Density and volume per atom of crystals that contain cobalt

Listed here are 12 crystals that contain cobalt with their density and volume per atom. The values come from calculations with r2SCAN+rVV10, run in the unnamed code. Only the formula is needed for the mean atomic mass, which is therefore not a result of the calculations.

\begin{tabular}{lrrr}
\hline
crystal & mean atomic mass (u) & density (g/cm³) & volume per atom (Å³) \\
\hline
Y2In8Co (P4/mmm) & 105 & 7.724 & 22.6 \\
Hf6CoNi3Si6 (Cm) & 92 & 10.254 & 14.9 \\
Al2Co (antifluorite) & 38 & 4.261 & 14.7 \\
Co2Pd3Si10 (I4/mmm) & 48 & 5.562 & 14.3 \\
Co3Mo3Si2Ge2 (Pm) & 67 & 8.012 & 13.8 \\
Co2IrRuSi8 (Pmmm) & 53 & 6.458 & 13.6 \\
Ti3Co7Mo3 (R3m) & 65 & 8.713 & 12.4 \\
Al3Co4Si (R3) & 43 & 6.302 & 11.4 \\
Fe4Co3Ni (Im-3m) & 57 & 8.415 & 11.3 \\
MnFe2Co4Ni5 (Pmmm) & 58 & 8.803 & 10.9 \\
V2CoO4 (spinel) & 32 & 5.104 & 10.4 \\
Be3CoO4 (I-42m) & 19 & 3.942 & 7.9 \\
\hline
\end{tabular}

A higher mean atomic mass goes, on the whole, with a higher density. Y2In8Co runs against this tendency: its mean atomic mass of 105 u is higher than that of MnFe2Co4Ni5 (58 u), yet its density, 7.724 g/cm³, is lower than the 8.803 g/cm³ of MnFe2Co4Ni5. Although the atoms of Y2In8Co are heavier, it is the less dense of the two because they take up more room: 22.6 Å³ per atom against 10.9 Å³ for MnFe2Co4Ni5. Density is the mean atomic mass divided by the volume per atom, so the larger volume outweighs the extra mass. The 3 crystals that contain nickel have a mean density of 9.157 g/cm³. The others average 6.231 g/cm³.

Whether each of these crystals can actually be made is not shown by such calculations. Some of them exist only on paper.